The table lists the band gap and density of 6 crystals that contain lutetium. All values were calculated with PBEsol in the unnamed plane-wave code. Measured band gaps are usually larger than those obtained with PBEsol.

```
crystal,structure,band gap (eV),density (g/cm³)
LuGaB4,Cmmm,0.000,8.0
Lu3ZrTe4,Pm-3m,0.000,9.1
LuTaS2,P-6m2,0.000,8.6
LuNbC2,R-3m,0.000,9.9
LuYV2O8,I-4,2.658,6.0
Lu2O3,P-3m1,3.816,10.6
```

At 10.6 g/cm³, the density of Lu2O3 is the highest in the set. At 6.0 g/cm³, that of LuYV2O8 is the lowest. The table shows no clear relation between the density and the band gap.